### Density of states near the Fermi level and work function of films with (001) faces, a worked exercise

For this exercise we take 7 films with (001) faces and tabulate their density of states near the Fermi level and work function. Every value was calculated with LDA, using SIESTA 5.4.2. It should be borne in mind that the atomic positions and cell shapes come from a prior relaxation with PBEsol.

| crystal | crystal structure | film | DOS within 0.2 eV of the Fermi level (states/eV per atom) | work function (eV) |
|---|---|---|---|---|
| Sn4S5(001) | I4/m | 5.5 Å | 0.4 | 4.84 |
| NiB(001) | Cmcm | 5.9 Å | 0.3 | 5.29 |
| NbAl12(001) | Im-3 | 7.6 Å | 0.4 | 4.09 |
| TiSi(001) | Pnma | 7.4 Å | 1.0 | 4.01 |
| NiSi(001) | P2_13 | 6.7 Å | 0.4 | 4.75 |
| MoGe2(001) | Pnma | 17.1 Å | 0.3 | 3.96 |
| ZrTa2C3(001) | I4/mmm | 20.3 Å | 0.3 | 3.79 |

The work function is largest for NiB(001) (5.29 eV) and smallest for ZrTa2C3(001) (3.79 eV). No clear tendency links the densities of states near the Fermi level to the work functions of these crystals.